# On the lattice parameter a and density of crystals of space group I-43m

For 6 crystals of space group I-43m, the lattice parameter a and density were calculated with PET-OMAD-S, using UPET. The results are collected in the following table. No calculation was needed for the mean atomic mass, which was obtained from the formula of each crystal.

| crystal | a (Å) | mean atomic mass (u) | density (g/cm³) |
|---|---|---|---|
| Na3PSe4 | 7.231 | 52.0 | 3.7 |
| Na3AsSe4 | 7.292 | 57.5 | 3.9 |
| Li3NbO4 | 8.381 | 22.2 | 4.0 |
| Na3SbSe4 | 7.405 | 63.3 | 4.1 |
| Na3BiSe4 | 7.403 | 74.2 | 4.9 |
| Li3BiO4 | 8.685 | 36.7 | 6.0 |

The lattice parameter a ranged from 7.231 Å for Na3PSe4 to 8.685 Å for Li3BiO4. Crystals with a higher density tended to have a larger lattice parameter a as well. An exception was found in Na3BiSe4 and Li3NbO4. Although the density was higher for Na3BiSe4 (4.9 g/cm³) than for Li3NbO4 (4.0 g/cm³), the lattice parameter a of Na3BiSe4 was smaller: 7.403 Å against 8.381 Å. No consistent rise or fall of the lattice parameter a appeared in the series Na3PSe4 7.231 Å, Na3AsSe4 7.292 Å, Na3SbSe4 7.405 Å, Na3BiSe4 7.403 Å, although only one element changed, down its group.